Worked example: band gaps of crystals that contain aluminium

Below you will find 15 crystals that contain aluminium, together with their band gaps. These numbers were calculated using VASP 6.6.1 and G0W0@PBE. These calculations start from crystal structures that had been relaxed with another method, namely PBE. Only the mean atomic mass column was not calculated in this way: it is taken from the formula.

```
crystal,structure,mean atomic mass (u),band gap (eV)
InAlSb2,R3m,96.33,0.79
Ga3AlAs4,P-43m,66.98,1.20
AlGaIn2P4,P-4m2,56.28,1.78
ScAlAs2,P3m1,55.45,2.30
Al4SbAs2P,P-42m,51.31,1.16
AlGaInP3,Cm,50.74,2.19
AlIn3O6,R3,46.74,2.81
LaAlO3,Imma,42.78,5.31
ScAlGaInN4,Pm,39.06,2.81
Y3AlO6,R3,38.97,6.20
YAlO3,R-3c,32.78,7.06
Al5GaP6,Pmm2,32.54,2.27
NaAlS2,P3m1,28.52,2.26
Al2O3,R-3c,20.39,8.51
AlPO4,I-4,20.33,8.86
```

The largest band gap in this table is that of AlPO4, 8.86 eV, while the smallest is that of InAlSb2, 0.79 eV. There is a tendency here: the larger the band gap, the lower the mean atomic mass. It does not hold for every pair. Not every pair follows this. The mean atomic mass of LaAlO3 (42.78 u) is higher than that of NaAlS2 (28.52 u), even though LaAlO3 has a larger band gap, 5.31 eV against 2.26 eV. Among the crystals in the table, 6 contain oxygen. Their mean band gap is 6.46 eV, whereas the mean for the others is 1.86 eV.